**Calculated density and mean nearest-neighbour distance for crystals that contain aluminium**

For 8 crystals that contain aluminium, I calculated the density and mean nearest-neighbour distance with SevenNet-l3i5+D3(BJ) in SevenNet, and the results are in the table below. Keep in mind that the mean atomic mass comes from the formula, not from the calculations.

```
crystal             density (g/cm³)  mean nearest-neighbour distance (Å)  mean atomic mass (u)
SrZrAl6O12 (C2)               3.682                                 1.80                 26.64
AlSb (wurtzite)               4.234                                 2.66                 74.37
Al2GaBAs4 (Cm)                4.435                                 2.27                 54.27
Al2In2Sb2AsP (Pm)             4.661                                 2.51                 79.13
AlIn6Sb3As4 (Imm2)            5.388                                 2.67                 98.63
YAlGaInO6 (R3)                5.802                                 2.00                 39.64
La2ScAlO6 (R-3)               6.127                                 2.03                 44.58
MnAlFe2 (Heusler)             7.224                                 2.44                 48.40
```

Looking at mean nearest-neighbour distance, AlIn6Sb3As4 comes out highest at 2.67 Å and SrZrAl6O12 lowest at 1.80 Å. There is a tendency for a larger mean nearest-neighbour distance to come with a higher mean atomic mass. Against this, AlSb has a larger mean nearest-neighbour distance than Al2In2Sb2AsP (2.66 Å against 2.51 Å), while its mean atomic mass is lower: 74.37 u against 79.13 u.